# Crystals of space group P-6m2: densities of states near the Fermi level

Listed below are 11 crystals of space group P-6m2 together with their densities of states near the Fermi level, as calculated in VASP at the r2SCAN+rVV10 level. We take the structures as relaxed with rev-vdW-DF2, a separate method from the one behind the tabulated values. The mean atomic mass is simply read off from the formula of each crystal, not obtained from the calculations.

| crystal | DOS within 0.2 eV of the Fermi level (states/eV per atom) | mean atomic mass (u) |
|---|---|---|
| Tl2SbBr | 0.22 | 152.61 |
| WSnTe4 | 0.35 | 135.49 |
| TaMoTe4 | 0.49 | 131.22 |
| ReWTe2Se2 | 0.38 | 130.53 |
| In2SbI | 0.36 | 119.58 |
| VReTe2Se2 | 0.41 | 108.38 |
| Ga2BiBr | 0.24 | 107.08 |
| Ga2SbI | 0.40 | 97.03 |
| TaReS4 | 0.66 | 82.57 |
| CdGeN2 | 0.52 | 53.26 |
| CrPCl | 0.77 | 39.47 |

Of the crystals listed, CrPCl has the highest density of states near the Fermi level (0.77 states/eV per atom) and Tl2SbBr the lowest (0.22 states/eV per atom). As a general trend, a crystal with a higher mean atomic mass tends to have a lower density of states near the Fermi level.

Compare TaMoTe4 with Ga2BiBr. The mean atomic mass is 131.22 u for TaMoTe4 and 107.08 u for Ga2BiBr, so TaMoTe4 has the higher mean atomic mass, but its density of states near the Fermi level is higher: 0.49 states/eV per atom against 0.24 states/eV per atom. The 3 crystals that contain antimony have a mean density of states near the Fermi level of 0.33 states/eV per atom, the others a mean of 0.48 states/eV per atom.